## Computed band gaps across crystals of space group P3m1 that contain sulfur

For this screening we calculated the band gaps of 14 crystals of space group P3m1 that contain sulfur using HSEsol as implemented in VASP 6.6.1, and the results are collected in the table. The geometries used here come from an earlier relaxation with rev-vdW-DF2. Unlike the other columns, the mean atomic mass is taken straight from the formula.

| crystal | band gap (eV) | mean atomic mass (u) |
|---|---|---|
| W2Te2SeS | 0.64 | 122 |
| Mo4Te5SeS2 | 0.17 | 97 |
| Zr2Sn2Se7S | 0.98 | 84 |
| GeBi3SbS7 | 0.94 | 87 |
| WMoTe3S | 0.86 | 116 |
| VSn2SeS5 | 0.00 | 59 |
| Pt4Te5SeS2 | 0.00 | 130 |
| Cu2SeS | 0.00 | 60 |
| AlGe2SbS5 | 0.65 | 50 |
| Sn2Te2SeS | 0.00 | 101 |
| ScGe2SbS5 | 1.06 | 52 |
| Mo2Sn2Se7S | 0.00 | 85 |
| In2Hg3S6 | 0.18 | 93 |
| BePbS2 | 0.84 | 70 |

Sorting by band gap leaves the mean atomic mass without a clear pattern. Close in band gap (0.64 eV and 0.65 eV), W2Te2SeS and AlGe2SbS5 still end up well apart in mean atomic mass (122 u and 50 u).